Results for crystals of space group R3: band gap, effective electron mass, density and formation energy

Listed below are 11 crystals of space group R3 together with their band gap, effective electron mass, density and formation energy. These values were obtained from r2SCAN calculations in VASP.

```
crystal     band gap (eV)  electron mass (mₑ)  density (g/cm³)  formation energy (eV/atom)
CsCdP3O6            3.722               0.919            3.753                      -1.874
ScAl3O6             5.728               2.579            4.000                      -3.446
Sc3GaO6             4.879               1.889            4.438                      -3.391
Y2ScGaO6            4.853               0.532            5.131                      -3.355
Al3InO6             4.473               0.390            5.142                      -2.936
Na2BiSbO6           2.149               0.453            5.771                      -1.581
KNaTa2O6            4.963               3.123            6.149                      -2.882
NaZr2BiO6           3.661               0.658            6.205                      -2.869
BaSrScBiO6          2.454               0.592            6.633                      -2.697
Ag3SI               0.955               0.193            6.796                      -0.217
Y2GaTlO6            2.004               0.385            6.918                      -2.611
```

The band gap ranges from 0.955 eV for Ag3SI to 5.728 eV for ScAl3O6. As a rule, though not without exceptions, the crystals with the larger band gap are those with the lower formation energy. The tendency is not followed by CsCdP3O6 and BaSrScBiO6. Here CsCdP3O6 has the larger band gap, 3.722 eV compared with 2.454 eV, while its formation energy of -1.874 eV/atom is higher than the value of -2.697 eV/atom for BaSrScBiO6. A mean band gap of 4.478 eV is obtained for the 4 crystals that contain scandium, against 3.132 eV for all others.